Here we have 8 crystals of space group Fm-3m. Their volume per atom and band gap were computed with r2SCAN, using GPAW. The mean atomic mass simply comes from the formula and is not an output of the calculations.

<table>
<tr><th>crystal</th><th>volume per atom (Å³)</th><th>mean atomic mass (u)</th><th>band gap (eV)</th></tr>
<tr><td>Cs3YBr6</td><td>46.7</td><td>96.7</td><td>4.78</td></tr>
<tr><td>Na2ScCuF6</td><td>14.1</td><td>26.8</td><td>0.27</td></tr>
<tr><td>La2ScAlSe6</td><td>25.0</td><td>82.4</td><td>1.12</td></tr>
<tr><td>Cs2PbCl6</td><td>32.4</td><td>76.2</td><td>1.75</td></tr>
<tr><td>K3P</td><td>30.6</td><td>37.1</td><td>1.48</td></tr>
<tr><td>K3ScCl6</td><td>31.0</td><td>37.5</td><td>4.57</td></tr>
<tr><td>K2NiF6</td><td>14.2</td><td>27.9</td><td>2.48</td></tr>
<tr><td>Cs2HfI6</td><td>45.8</td><td>134.0</td><td>2.50</td></tr>
</table>

At one end of the volume per atom range we find Cs3YBr6 with 46.7 Å³, and at the other end Na2ScCuF6 with 14.1 Å³. The mean atomic mass and the volume per atom tend to go up together: where the mean atomic mass is higher, the volume per atom is mostly larger as well. The tendency does not hold for La2ScAlSe6 compared with K3ScCl6. Although the mean atomic mass of La2ScAlSe6 is higher, at 82.4 u against 37.5 u, its volume per atom of 25.0 Å³ is smaller than the 31.0 Å³ of K3ScCl6. Taking the 3 crystals that contain caesium on their own gives a mean volume per atom of 41.6 Å³, against 23.0 Å³ for the others.